Table of formation energy and mean nearest-neighbour distance for crystals that contain osmium

For 19 crystals that contain osmium I have put together the formation energy and mean nearest-neighbour distance below. None of these numbers are measured. They come from PET-OMat-S calculations run in UPET.

| crystal | structure | formation energy (eV/atom) | mean nearest-neighbour distance (Å) |
|---|---|---|---|
| Y4MgScOs2 | R-3m | -0.06 | 3.0473 |
| Sc4AlInOs2 | Pmmm | -0.51 | 2.8453 |
| LuOs2 | P6_3/mmc | -0.40 | 2.7569 |
| LuSc3Os8 | P3m1 | -0.39 | 2.7253 |
| HfOs2 | P6_3/mmc | -0.41 | 2.7112 |
| In12FeOs3 | Amm2 | 0.03 | 2.6746 |
| CoOs5 | R32 | 0.05 | 2.6629 |
| MnGaPtOs | F-43m | -0.19 | 2.6518 |
| OsSbSe | P2_1/c | -0.18 | 2.5316 |
| OsSe4 | C2/m | -0.04 | 2.4775 |
| OsAs2 | Pnnm | -0.21 | 2.4734 |
| Ru3OsAs8 | C2/m | -0.32 | 2.4684 |
| OsS2 | Pa-3 | -0.37 | 2.3054 |
| RuOsP4 | P2_1/c | -0.57 | 2.2934 |
| Ru3OsP8 | C2/m | -0.60 | 2.2909 |
| Be2Os | P6_3/mmc | -0.29 | 2.2783 |
| CdOs4PbB4 | Cmmm | 0.29 | 2.2142 |
| Ni3OsB4 | Pm | -0.19 | 1.9794 |
| OsB2 | Pmmn | -0.20 | 1.9491 |

Y4MgScOs2 has the largest mean nearest-neighbour distance in the table, at 3.0473 Å. The smallest mean nearest-neighbour distance belongs to OsB2, at 1.9491 Å. If you sort the crystals by formation energy, the mean nearest-neighbour distance jumps around without any clear trend.